**Mean nearest-neighbour distance, density and formation energy for a set of crystals that contain boron**

I ran r2SCAN+D3(BJ) calculations in VASP 6.6.1 for 9 crystals that contain boron, and the table below gives the mean nearest-neighbour distance, density and formation energy that came out of them. I included the mean atomic mass, though it comes from the formula alone and not from the calculations.

```
crystal    structure  mean nearest-neighbour distance (Å)  mean atomic mass (u)  density (g/cm³)  formation energy (eV/atom)
B4SbN3         P-6m2                               1.7240                  25.9            3.349                      1.1790
Al3B3SbN5         Cm                               1.6448                  25.4            2.895                     -0.6274
GaB2N3         P-6m2                               1.6224                  22.2            3.382                     -0.3009
B2PN              Cm                               1.6125                  16.7            2.882                     -0.4489
Al3B3AsN5         Cm                               1.6060                  21.5            2.884                     -0.6775
Al3B3PN5          Cm                               1.6012                  17.9            2.442                     -0.7764
AlB2N3         P-6m2                               1.5863                  15.1            2.293                     -0.6620
B2AsN           Cmm2                               1.5821                  27.6            3.274                      0.0091
ScB7N8            Cm                               1.4723                  14.5            2.582                     -1.2410
```

The mean atomic mass and the formation energy broadly go together here, so that a higher mean atomic mass usually comes with a higher formation energy. Al3B3AsN5 and B2PN go against the trend. With a mean atomic mass of 21.5 u, Al3B3AsN5 lies above B2PN at 16.7 u, while its formation energy is lower, at -0.6775 eV/atom against -0.4489 eV/atom. A similar mean atomic mass does not guarantee a similar formation energy: B4SbN3 and Al3B3SbN5 have mean atomic masses of 25.9 u and 25.4 u but formation energies of 1.1790 eV/atom and -0.6274 eV/atom. Take Al3B3PN5 -0.7764 eV/atom, Al3B3AsN5 -0.6775 eV/atom, Al3B3SbN5 -0.6274 eV/atom, where one element moves down its group and the rest stay the same. The formation energy goes up at every step.